**Results for crystals that contain selenium: volume per atom and density**

For 10 crystals that contain selenium, the volume per atom and density were calculated with PBE using the unnamed plane-wave code. The results are given in the table below.

```
crystal     structure  volume per atom (Å³)  density (g/cm³)
SbSe5             R3m                  48.0             2.98
SiSnTeSe3      P4/mmm                  30.0             4.71
GeSe2           I-42d                  29.5             4.32
ZnBe2Se3       P4/mmm                  26.6             3.34
Cd4SeS3        P4/mmm                  24.2             5.36
ZnSe2            Ibam                  23.5             5.25
Zn4Se3S         I-42m                  22.7             4.86
ZnBe2Se3       P6_3mc                  19.4             4.58
PtSe3      Cu3Au type                  19.1             9.40
WSe         rock salt                  17.9            12.20
```

Among these crystals, the volume per atom reached its maximum of 48.0 Å³ for SbSe5 and its minimum of 17.9 Å³ for WSe. The density tended to be lower where the volume per atom was larger, with some exceptions. The trend was broken by Cd4SeS3 and ZnBe2Se3 (P6_3mc): although the volume per atom was larger for Cd4SeS3 (24.2 Å³) than for ZnBe2Se3 (P6_3mc) (19.4 Å³), the density of Cd4SeS3 was higher, at 5.36 g/cm³ against 4.58 g/cm³. Despite taking up more volume per atom, Cd4SeS3 is denser than ZnBe2Se3 (P6_3mc). Its atoms weigh 78 u on average, compared with 53 u for ZnBe2Se3 (P6_3mc), and this accounts for the difference. SiSnTeSe3 and ZnBe2Se3 (P4/mmm) were also an exception: SiSnTeSe3 had the larger volume per atom (30.0 Å³ against 26.6 Å³), yet its density was higher than that of ZnBe2Se3 (P4/mmm) (4.71 g/cm³ against 3.34 g/cm³). The higher density of SiSnTeSe3 compared with ZnBe2Se3 (P4/mmm), despite its larger volume per atom, is explained by the mean atomic mass: 85 u for SiSnTeSe3 against 53 u for ZnBe2Se3 (P4/mmm). A similar volume per atom did not imply a similar density: ZnBe2Se3 (P6_3mc) (19.4 Å³) and PtSe3 (19.1 Å³) had values of density of 4.58 g/cm³ and 9.40 g/cm³, respectively.